The table below lists the change in volume per atom and distance to the site's neighbours of 12 carbon-doped crystals, all calculated with PET-OMat-S+D3(BJ) in UPET 0.3.1.

```
crystal,crystal structure,defect,change in volume (%),mean distance to neighbours (Å)
Si5GeN8,R-3m,"C-doped, cell of 28 atoms",1.085,1.914
Hf3N4,I-43d,"C-doped, cell of 28 atoms",0.485,2.394
GaAlP2,R3m,"C-doped, +4.5% biaxial strain in the (0001) plane, cell of 28 atoms",-1.527,2.078
Al5InN6,P3m1,"C-doped, cell of 48 atoms",0.868,1.922
Si3Ge3N8,R3,"C-doped, cell of 28 atoms",1.065,1.856
Si2GeN4,R3m,"C-doped, cell of 28 atoms",1.048,1.911
MoSe2,P6_3/mmc,"C-doped, cell of 24 atoms",-0.919,2.030
Al2SeS,P-6m2,"C-doped, cell of 32 atoms",-2.103,1.987
As2S3,C2/m,"C-doped, cell of 30 atoms",-0.238,2.357
Ga2AsP,Pmn2_1,"C-doped, cell of 32 atoms",-3.133,2.023
Sr6AlGaN6,P-6,"C-doped, cell of 28 atoms",0.888,1.983
Al5GaN6,P31m,"C-doped, cell of 36 atoms",1.245,1.915
```

- The distance to the site's neighbours ranges from 1.856 Å for C-doped Si3Ge3N8 up to 2.394 Å for C-doped Hf3N4.
- There is a general tendency in the table for the distance to the site's neighbours to decrease as the change in volume per atom increases.
- Contrary to this tendency, C-doped Hf3N4 has a larger change in volume per atom than C-doped Al2SeS (0.485 % against -2.103 %), while its distance to the site's neighbours is larger (2.394 Å against 1.987 Å).
- If we split the table into the 3 crystals that contain germanium and the remaining ones, the mean distance to the site's neighbours is 1.894 Å for the first group and 2.077 Å for the second.